Computed transverse speed of sound, volume per atom and maximum zone-centre phonon frequency without LO shift for crystals of four elements

For 17 crystals of four elements, the table gives the transverse speed of sound, volume per atom and maximum zone-centre phonon frequency without LO shift as calculated with SevenNet-l3i5 in SevenNet.

<table>
<tr><th>crystal</th><th>structure</th><th>transverse speed of sound (km/s)</th><th>volume per atom (Å³)</th><th>max. phonon at Γ, no LO shift (cm⁻¹)</th></tr>
<tr><td>CsPbBrCl2</td><td>P4/mmm</td><td>1.4</td><td>39.6</td><td>105.07</td></tr>
<tr><td>Cs2HgPBr6</td><td>P4/mmm</td><td>1.6</td><td>34.5</td><td>216.24</td></tr>
<tr><td>Zn2Hg2Se3S</td><td>Pm</td><td>1.6</td><td>26.2</td><td>267.11</td></tr>
<tr><td>ScAlSiO</td><td>R-3m</td><td>3.1</td><td>16.0</td><td>714.41</td></tr>
<tr><td>Ba2ZrRuO6</td><td>P4/mmm</td><td>3.6</td><td>14.4</td><td>677.92</td></tr>
<tr><td>ZnCdSn2O4</td><td>P4/mmm</td><td>2.0</td><td>14.4</td><td>251.79</td></tr>
<tr><td>HfPbO2F2</td><td>R3m</td><td>2.1</td><td>14.2</td><td>613.51</td></tr>
<tr><td>LaTiAsO6</td><td>P312</td><td>3.2</td><td>12.9</td><td>662.33</td></tr>
<tr><td>ZnCdSn2O6</td><td>R3</td><td>2.4</td><td>12.7</td><td>580.71</td></tr>
<tr><td>LuGa2InO6</td><td>Cm</td><td>2.8</td><td>12.5</td><td>666.27</td></tr>
<tr><td>Ca2MgTeO6</td><td>Fm-3m</td><td>4.2</td><td>12.3</td><td>822.33</td></tr>
<tr><td>Nb7WCN5</td><td>Amm2</td><td>3.2</td><td>12.2</td><td>572.02</td></tr>
<tr><td>Ti2RuBiO6</td><td>R3</td><td>2.3</td><td>11.7</td><td>560.99</td></tr>
<tr><td>HfVCN</td><td>P4/mmm</td><td>4.0</td><td>10.9</td><td>613.92</td></tr>
<tr><td>ZrHfTi2N4</td><td>C2/m</td><td>3.9</td><td>10.8</td><td>535.88</td></tr>
<tr><td>Y3Al4GaO12</td><td>R3</td><td>4.1</td><td>10.3</td><td>745.61</td></tr>
<tr><td>Fe2CoNi3B6</td><td>Amm2</td><td>3.4</td><td>8.1</td><td>672.77</td></tr>
</table>

With 822.33 cm⁻¹, Ca2MgTeO6 tops the table in maximum zone-centre phonon frequency without LO shift, and CsPbBrCl2 comes last with 105.07 cm⁻¹. A higher maximum zone-centre phonon frequency without LO shift largely goes together with a higher transverse speed of sound, though not for every pair of crystals. The tendency does not hold for LuGa2InO6 and ZrHfTi2N4. With a maximum zone-centre phonon frequency without LO shift of 666.27 cm⁻¹, LuGa2InO6 exceeds ZrHfTi2N4 (535.88 cm⁻¹) in this respect, but its transverse speed of sound of 2.8 km/s is lower than that of ZrHfTi2N4, which is 3.9 km/s. The comparison of ScAlSiO with HfVCN yields another exception. Here ScAlSiO shows the higher maximum zone-centre phonon frequency without LO shift, 714.41 cm⁻¹ against 613.92 cm⁻¹, and nonetheless its transverse speed of sound is lower, 3.1 km/s against 4.0 km/s. Close agreement in maximum zone-centre phonon frequency without LO shift, 613.51 cm⁻¹ for HfPbO2F2 and 613.92 cm⁻¹ for HfVCN, comes with a clear difference in transverse speed of sound, 2.1 km/s and 4.0 km/s. The 3 crystals that contain zinc have a mean maximum zone-centre phonon frequency without LO shift of 366.54 cm⁻¹, and the others one of 584.23 cm⁻¹.